Lattice parameter a and Debye temperature of crystals of the Cu3Au type

This screening covered 18 crystals of the Cu3Au type. Their lattice parameter a and Debye temperature were computed with SevenNet-l3i5 in SevenNet and are collected in the table.

| crystal | a (Å) | elastic Debye temperature (K) |
|---|---|---|
| FeNi3 | 3.538 | 469 |
| Ni3Ir | 3.598 | 398 |
| TaCo3 | 3.641 | 360 |
| Ni3Pt | 3.649 | 357 |
| HfCo3 | 3.728 | 261 |
| NiIr3 | 3.792 | 335 |
| Mn3Sb | 3.813 | 446 |
| Ir3Si | 3.827 | 316 |
| VIr3 | 3.840 | 396 |
| Pd3Ru | 3.915 | 304 |
| Pd3Rh | 3.928 | 308 |
| TaIr3 | 3.928 | 317 |
| NbIr3 | 3.932 | 328 |
| GaPt3 | 3.946 | 250 |
| ZrIr3 | 3.986 | 323 |
| PtW3 | 3.998 | 244 |
| Pt3Pb | 4.135 | 186 |
| CaPb3 | 4.978 | 97 |

Sorting the table by Debye temperature shows the lattice parameter a mostly decreasing as the Debye temperature increases. The rule does not hold for every pair. Although NbIr3 has the higher Debye temperature (328 K, compared with 261 K for HfCo3), its lattice parameter a of 3.932 Å is larger than the 3.728 Å of HfCo3. Along VIr3 3.840 Å, NbIr3 3.932 Å, TaIr3 3.928 Å, where one element moves down its group, the lattice parameter a does not change in one direction. The 4 crystals that contain nickel have a mean lattice parameter a of 3.644 Å, compared with 3.971 Å for the rest. CaPb3 has the largest lattice parameter a in the set, at 4.978 Å, while the smallest lattice parameter a belongs to FeNi3, at 3.538 Å.